For each of 15 point defects in crystals that contain germanium, the distance to the site's neighbours and change in volume per atom were calculated with SevenNet-l3i5 using SevenNet and are given in the table below.

```
crystal       crystal structure                                              defect  mean distance to neighbours (Å)  change in volume (%)
MgGeP2                    I-42d                          Bi-doped, cell of 40 atoms                            2.809                 1.777
GeS2                      I-42d                                            3.12% Te                            2.582                 1.485
SiGeSe2S2                    C2                          Br-doped, cell of 36 atoms                            2.549                 1.811
Ta2NbGe6                   C222                          Ti-doped, cell of 36 atoms                            2.828                -0.001
MgGeN2                     P3m1  11.1% Ga, +1.6% biaxial strain in the (0001) plane                            1.857                -0.092
ZrSi2Ge2SnN8                 Pm                          Sb-doped, cell of 42 atoms                            2.021                 1.320
Si3Ge3Sn2                    Cm                                            12.5% Ga                            2.493                -1.258
Si7Ge3                       Cm                          Al-doped, cell of 30 atoms                            2.466                 0.838
GeC                      P6_3mc     6.25% N, −2% biaxial strain in the (0001) plane                            1.997                 0.202
Si3GeO8                    Cmmm                           F-doped, cell of 24 atoms                            2.014                 1.866
Si2GeSnC2                  P3m1                                              25% Ga                            2.585                 0.286
Si3Ge2Sn2C3                 R3m                          As-doped, cell of 40 atoms                            1.980                -1.099
Si3Ge3N8                     Pm                           C-doped, cell of 28 atoms                            1.822                 1.478
BeCu2GeSe4                I-42m                          Sb-doped, cell of 32 atoms                            2.551                 1.339
Ge3N4                    P6_3/m                                             12.5% O                            1.981                 4.438
```

No clear relation between the distance to the site's neighbours and the change in volume per atom is apparent in these data. Ge3N4 with 12.5% O has the largest change in volume per atom in the table, 4.438 %, and Si3Ge3Sn2 with 12.5% Ga the smallest, -1.258 %.